# Computed mean nearest-neighbour distance and density: crystals that contain copper

For 21 crystals that contain copper, mean nearest-neighbour distance and density were calculated with LDA in GPAW and are tabulated below. The mean atomic mass is taken from the formula rather than computed.

```
crystal             mean atomic mass (u)  mean nearest-neighbour distance (Å)  density (g/cm³)
CuAg5Sn6 (P-3m1)                  109.60                                 2.71             8.70
InCuTe2 (I-42d)                   108.39                                 2.58             6.34
Cu2HgSnSe4 (I-42m)                 95.28                                 2.42             6.76
BaCuAs (P-6m2)                     91.93                                 2.74             6.49
TiTaCu2 (Heusler)                  88.98                                 2.62            10.65
Co4CuAg3 (P-6m2)                   77.86                                 2.53            10.25
BaCuP (P6_3/mmc)                   77.28                                 2.67             5.84
NaCu2Au2P4 (P-3m1)                 74.21                                 2.32             6.71
GaCuSe2 (P-4m2)                    72.80                                 2.37             5.76
ZnCu (Fd-3m)                       64.46                                 2.49             9.05
Al4CuPt (I422)                     61.09                                 2.54             6.80
CuSnO2 (P4mm)                      53.56                                 1.99             6.22
VCu3SeS3 (R3m)                     52.09                                 2.22             4.65
Mg2ZnCu3 (R-3m)                    50.77                                 2.56             6.14
GaCuS2 (P4/mmm)                    49.35                                 2.44             5.48
ZnCu3S4 (P3m1)                     48.03                                 2.21             4.72
CuBiH4 (Cmmm)                      46.09                                 1.75             7.19
Cu2ClF (P4/mmm)                    45.38                                 2.21             5.89
CdCuF4 (P4/mmm)                    41.99                                 2.18             6.30
CuAsN2 (I-42d)                     41.62                                 1.87             6.41
Li7Cu2N3 (R-3m)                    18.14                                 1.95             2.91
```

Values of mean nearest-neighbour distance run from 1.75 Å (CuBiH4) up to 2.74 Å (BaCuAs). Broadly, a crystal with a larger mean nearest-neighbour distance also has a higher mean atomic mass. One case against the tendency is Mg2ZnCu3 versus NaCu2Au2P4: mean nearest-neighbour distance 2.56 Å against 2.32 Å, but mean atomic mass 50.77 u against 74.21 u, so the mean atomic mass of Mg2ZnCu3 is lower. Similar mean nearest-neighbour distance, different mean atomic mass: Cu2HgSnSe4 has 2.42 Å and 95.28 u, GaCuS2 has 2.44 Å and 49.35 u.